### Table of formation energy, volume per atom and maximum atomic spin moment for crystals that contain germanium

For 13 crystals that contain germanium, the formation energy, volume per atom and maximum atomic spin moment were calculated with PBE using VASP, and the results are given below. The mean atomic mass listed in the table follows from the formula of each crystal rather than from the computed results.

```
crystal              formation energy (eV/atom)  volume per atom (Å³)  mean atomic mass (u)  max. spin moment of an atom (μB)
Sc4Ni2Pt5Ge2 (Pbam)                       -0.89                 16.30                109.07                               0.0
VGe2Pb (R3m)                               0.33                 21.96                100.85                               2.0
Mn2Ni2Au2Ge7 (C2/m)                       -0.07                 16.52                 86.89                               2.5
YMn6GeSn5 (P-6m2)                         -0.15                 17.29                 83.44                               2.3
MnRh2Ge (Heusler)                         -0.43                 14.03                 83.35                               3.7
V3Rh4Ge6 (I4/mmm)                         -0.14                 15.59                 76.94                               0.7
CeCo2SiGe (I4mm)                          -0.67                 15.89                 71.74                               0.5
Y2Ni3Ge4 (Cmce)                           -0.63                 16.29                 71.60                               0.0
La2Ni4GeP3 (P4mm)                         -0.93                 15.95                 67.81                               0.0
Fe6AgGe4 (R-3m)                           -0.02                 13.35                 66.68                               2.1
Sc4Co4Ge7 (I4/mmm)                        -0.62                 15.34                 61.60                               0.0
FeSi3Ge (Pnma)                             0.14                 15.32                 42.55                               0.3
CuGeO2 (P3m1)                             -0.67                 13.45                 42.04                               0.2
```

At the upper end of the range of volume per atom lies VGe2Pb with 21.96 Å³. At the lower end lies Fe6AgGe4 with 13.35 Å³. Crystals with a higher mean atomic mass tend to have a larger volume per atom as well. One deviation is found for MnRh2Ge and La2Ni4GeP3. The mean atomic mass is 83.35 u for MnRh2Ge and 67.81 u for La2Ni4GeP3, while the volume per atom is 14.03 Å³ and 15.95 Å³, so the volume per atom of MnRh2Ge is smaller despite its higher mean atomic mass.